This section collects ionisation energy and band gap for 11 films with (110) faces. All values are my own HSEsol results from VASP. The crystal structures were relaxed beforehand with PBE.

| crystal | crystal structure | film | ionisation energy (eV) | band gap (eV) |
|---|---|---|---|---|
| BaCl2(110) | fluorite | 10.3 Å | 7.223 | 6.0 |
| KI(110) | CsCl type | 6.1 Å | 5.834 | 4.1 |
| CsTlI2(110) | – | 11 Å, Tl at the surface | 6.444 | 3.6 |
| ZnTe(110) | zinc blende | 10.9 Å | 5.804 | 2.4 |
| CdS(110) | zinc blende | 12.4 Å | 6.697 | 2.4 |
| SiGe(110) | zinc blende | 6.0 Å, H-capped | 5.190 | 2.2 |
| AlAs(110) | zinc blende | 8.1 Å | 5.882 | 1.8 |
| Li3Sb(110) | Fm-3m | 9.3 Å | 4.194 | 1.5 |
| SnS(110) | Pnma | 9.5 Å | 5.601 | 1.4 |
| InAs(110) | zinc blende | 8.7 Å | 5.367 | 1.3 |
| HgTe(110) | zinc blende | 11.8 Å | 5.421 | 0.9 |

On the whole, the band gap rises with the ionisation energy, though not for every pair. SnS(110) goes against this. Its ionisation energy is higher than that of SiGe(110) (5.601 eV against 5.190 eV), yet its band gap is smaller (1.4 eV against 2.2 eV). The ionisation energy is highest for BaCl2(110) and lowest for Li3Sb(110). KI(110) and AlAs(110) have nearly the same ionisation energy (5.834 eV and 5.882 eV) but clearly different band gap (4.1 eV and 1.8 eV).